For 18 films with (110) faces that contain silicon we calculated the mean nearest-neighbour distance and surface energy with MACE-MPA-0 in MACE 0.3.16, and the results are in the table below.

\begin{tabular}{lrrrr}
\hline
crystal & crystal structure & film & mean nearest-neighbour distance (Å) & surface energy (J/m²) \\
\hline
Cr3Si(110) & Fm-3m & 8.0 Å & 2.42 & 2.503 \\
TiWSi4(110) & F222 & 6.1 Å & 2.49 & 2.364 \\
BeOs2Si(110) & Heusler & 6.1 Å & 2.45 & 2.293 \\
HfTiSi4(110) & F222 & 8.4 Å & 2.53 & 2.023 \\
WSi2(110) & I4/mmm & 11.4 Å & 2.55 & 1.998 \\
NiSi(110) & Pnma & 7.0 Å & 2.24 & 1.852 \\
TiVSi4(110) & F222 & 4.1 Å & 2.50 & 1.813 \\
WMoSi3Ge(110) & P4mm & 4.6 Å & 2.56 & 1.742 \\
LiSi2N3(110) & Cmc2\_1 & 4.6 Å & 1.75 & 1.689 \\
RuSi(110) & CsCl type & 12.3 Å & 2.49 & 1.675 \\
Ni2Si(110) & antifluorite & 13.2 Å & 2.29 & 1.594 \\
CoSi2(110) & fluorite & 3.8 Å & 2.29 & 1.593 \\
MoSiGe(110) & I4mm & 4.6 Å & 2.57 & 1.548 \\
HfTiSi2Ge2(110) & F222 & 6.5 Å & 2.52 & 1.512 \\
CoRuSiGe(110) & P4mm & 4.4 Å & 2.39 & 1.166 \\
ThSi2(110) & I4\_1/amd & 7.2 Å & 2.62 & 1.009 \\
TiSiO4(110) & I4\_1md & 8.8 Å & 1.77 & 0.705 \\
GeSiC2(110) & P4/mmm & 4.2 Å & 2.02 & 0.358 \\
\hline
\end{tabular}

The surface energy and the mean nearest-neighbour distance show no obvious trend against each other in this set. Of all crystals in the table, Cr3Si(110) has the highest surface energy (2.503 J/m²) and GeSiC2(110) the lowest surface energy (0.358 J/m²).